Screening results: distance to the site's neighbours and change in volume per atom for point defects in crystals that contain lanthanum

Using UPET 0.3.1 with PET-MAD-S 1.6, we computed the distance to the site's neighbours and change in volume per atom for a set of 17 point defects in crystals that contain lanthanum, listed in the table that follows.

| crystal | crystal structure | defect | mean distance to neighbours (Å) | change in volume (%) |
|---|---|---|---|---|
| LaNiC2 | Amm2 | Si-doped, cell of 32 atoms | 1.742 | 3.9 |
| LaCuO3 | R-3c | 25% Cd | 2.129 | 6.2 |
| LaFe4P12 | Im-3 | 25% Al | 2.473 | 4.9 |
| LaGa2PtIr | Cmme | Sn-doped, cell of 30 atoms | 2.636 | 1.3 |
| LaRhGe3 | I4mm | Sn-doped, cell of 25 atoms | 2.688 | 1.7 |
| LaAlO3 | R-3c | 12.5% Sr | 2.712 | −0.2 |
| LaZn2 | cubic Laves | 25% Al | 2.813 | 2.0 |
| LaAs | rock salt | Zr-doped, cell of 54 atoms | 2.880 | −1.2 |
| LaZnSbS | P4/nmm | Sr-doped, cell of 32 atoms | 2.894 | 1.0 |
| La2SeS | P4/mmm | P-doped, cell of 32 atoms | 2.960 | 0.4 |
| LaP | rock salt | Sr-doped, cell of 32 atoms | 3.084 | 0.4 |
| LaAu | Cmcm | Ag-doped, −0.5% biaxial strain in the (001) plane, cell of 24 atoms | 3.174 | 0.2 |
| La2Zn17 | R-3m | Ca-doped, cell of 38 atoms | 3.289 | −0.7 |
| LaPd2Sb2 | P4/nmm | Y-doped, cell of 30 atoms | 3.572 | −0.5 |
| LaHg | P4/mmm | 25% Cd, +3% biaxial strain in the (001) plane | 3.613 | 0.5 |
| CsLaSi4 | C222_1 | 25% K | 3.710 | −1.9 |
| La2Mg17 | R-3m | Lu-doped, cell of 38 atoms | 3.736 | −0.7 |

Among these crystals, Lu-doped La2Mg17 has the largest distance to the site's neighbours, at 3.736 Å, while Si-doped LaNiC2 has the smallest distance to the site's neighbours, at 1.742 Å. Sorting the table by distance to the site's neighbours shows that the change in volume per atom mostly goes the other way, so a larger distance to the site's neighbours tends to go with a smaller change in volume per atom. Compare LaHg with 25% Cd with Zr-doped LaAs: the distance to the site's neighbours is larger for LaHg with 25% Cd (3.613 Å against 2.880 Å), while the change in volume per atom is larger (0.5 % against −1.2 %).